## Table of densities of states near the Fermi level, crystals of three elements

Below are densities of states near the Fermi level of 7 crystals of three elements. The values come from LDA calculations run in VASP. All structures were relaxed with PBE before these calculations. The mean atomic mass column comes from the chemical formula, not from the calculations.

```
crystal,structure,DOS within 0.2 eV of the Fermi level (states/eV per atom),mean atomic mass (u)
InB2Sb3,P3m1,0.37,83.62
Ta2VSi6,C222,0.40,64.59
InAu2Sb3,P3m1,0.58,145.67
Zr2CoP,P2_1/m,0.86,68.09
Co4SiGe,P-6m2,1.07,56.07
TiNb2C,P6_3/mmc,1.17,61.42
CoWGe,P-62m,1.30,105.13
```

The highest density of states near the Fermi level in the table belongs to CoWGe (1.30 states/eV per atom), the lowest to InB2Sb3 (0.37 states/eV per atom). Sorting by mean atomic mass gives no recognisable pattern in density of states near the Fermi level. Mean density of states near the Fermi level: 1.08 states/eV per atom for the 3 crystals that contain cobalt, 0.63 states/eV per atom for the rest.